In this exercise we examine 9 point defects in crystals that contain oxygen. The table reports their distance to the site's neighbours and maximum gap near the Fermi level, each calculated with HISS+SOC as implemented in the unnamed code.

```
crystal       crystal structure                      defect  mean distance to neighbours (Å)  max. gap near the Fermi level (eV)
LaAsO4                   I4_1/a   P-doped, cell of 60 atoms                             1.54                                7.46
BaMg2P2O8                   R-3                      25% As                             1.67                                7.95
MgBi2O6                P4_2/mnm                    12.5% As                             1.86                                2.36
Ta2O5                      Cmmm                    8.33% Bi                             2.04                                4.37
Bi2TeO2                  I4/mmm                      25% Sb                             2.10                                0.43
ZnAl2O4                  spinel                    12.5% Se                             2.13                                4.60
BaTiO3                     P4mm  Sr-doped, cell of 40 atoms                             2.78                                4.12
La2Zn2SbAsO2               P4mm  Cd-doped, cell of 32 atoms                             2.86                                1.00
Bi2SeO2                  I4/mmm                      20% Te                             3.57                                0.98
```

The distance to the site's neighbours ranges from 1.54 Å for P-doped LaAsO4 to 3.57 Å for Bi2SeO2 with 20% Te. The distance to the site's neighbours and the maximum gap near the Fermi level tend to move in opposite directions: where the distance to the site's neighbours is larger, the maximum gap near the Fermi level is mostly smaller.

One exception is ZnAl2O4 with 12.5% Se. Its distance to the site's neighbours of 2.13 Å exceeds the 1.86 Å of MgBi2O6 with 12.5% As, while its maximum gap near the Fermi level, at 4.60 eV, is larger than that of MgBi2O6 with 12.5% As, at 2.36 eV. Consider, too, Sr-doped BaTiO3 and Bi2TeO2 with 25% Sb. Here Sr-doped BaTiO3 has the larger distance to the site's neighbours, 2.78 Å against 2.10 Å, while its maximum gap near the Fermi level of 4.12 eV is larger than that of Bi2TeO2 with 25% Sb (0.43 eV).